### Calculated elastic constant C12, Poisson's ratio and elastic constant C13 for crystals of three elements

For 12 crystals of three elements, the table gives the elastic constant C12, Poisson's ratio and elastic constant C13 as calculated with MACE-MPA-0 in MACE 0.3.16.

\begin{tabular}{lrrrr}
\hline
crystal & structure & C12 (GPa) & Poisson's ratio & C13 (GPa) \\
\hline
SiSnSe4 & I-4 & 1 & 0.24 & 14.2 \\
Ga2In3Sb5 & R3m & 30 & 0.30 & 24.9 \\
BaAl2P2 & P6\_3/mmc & 42 & 0.25 & 42.5 \\
InCuSn2 & P4/mmm & 54 & 0.45 & 50.5 \\
Al6Ni3Ag & P-3m1 & 83 & 0.27 & 68.0 \\
Hf2MnNi & P4/mmm & 85 & 0.29 & 87.5 \\
ScSbO4 & I4\_1/amd & 87 & 0.35 & 106.9 \\
NbAl10W & P312 & 92 & 0.27 & 85.6 \\
TiVC & P3m1 & 116 & 0.34 & 130.1 \\
Al2CoRu & P4mm & 119 & 0.24 & 114.6 \\
Ti2NiRh & P4/mmm & 127 & 0.40 & 154.1 \\
Nb5SiC6 & P31m & 232 & 0.37 & 137.7 \\
\hline
\end{tabular}

Ti2NiRh has the highest elastic constant C13 in the table, 154.1 GPa, and SiSnSe4 the lowest, 14.2 GPa. A higher elastic constant C12 mostly goes with a higher elastic constant C13 in this table. NbAl10W goes against this tendency. Its elastic constant C12 is higher than that of Hf2MnNi (92 GPa against 85 GPa), yet its elastic constant C13, 85.6 GPa, is lower than the 87.5 GPa of Hf2MnNi.